**Substitution energy and maximum gap near the Fermi level in point defects in crystals that contain oxygen, calculated values**

Below are 12 point defects in crystals that contain oxygen. The columns give their substitution energy and maximum gap near the Fermi level. These values come from PBEsol calculations in VASP 6.6.1.

```
crystal      crystal structure                      defect  substitution energy (eV)  max. gap near the Fermi level (eV)
Al2GaInO6                   Cm  Cd-doped, cell of 30 atoms                     6.395                               2.305
SiGeO4                     I-4  Ga-doped, cell of 30 atoms                     2.295                               4.479
BaSr2Ti3O9               P-3m1  Zr-doped, cell of 30 atoms                    −0.422                               1.917
Ba2HfO4                 I4/mmm   V-doped, cell of 35 atoms                     3.549                               1.688
Ca2GeO4                 P2_1/c  Cl-doped, cell of 28 atoms                     3.636                               1.862
BaSrTi2O6                 Amm2  Zr-doped, cell of 30 atoms                    −0.492                               2.122
ZnO                  rock salt  Li-doped, cell of 32 atoms                    −0.325                               1.081
Ta3NbO10                  Amm2  As-doped, cell of 28 atoms                     5.928                               0.752
K2Ag2SiGeO6                 C2  Zn-doped, cell of 36 atoms                    −0.456                               1.063
Mg7ZnO8                   P2/m  As-doped, cell of 32 atoms                    10.242                               0.971
HfSiO4                I4_1/amd  Au-doped, cell of 48 atoms                    14.360                               3.719
In2O3                     R-3c  Lu-doped, cell of 30 atoms                    −4.685                               1.303
```

There is no clear trend of the substitution energy with the maximum gap near the Fermi level in this table. The largest maximum gap near the Fermi level belongs to Ga-doped SiGeO4, with 4.479 eV. The smallest belongs to As-doped Ta3NbO10, with 0.752 eV.

The defect energies use the pure elements as the source and sink of atoms. The defects are neutral.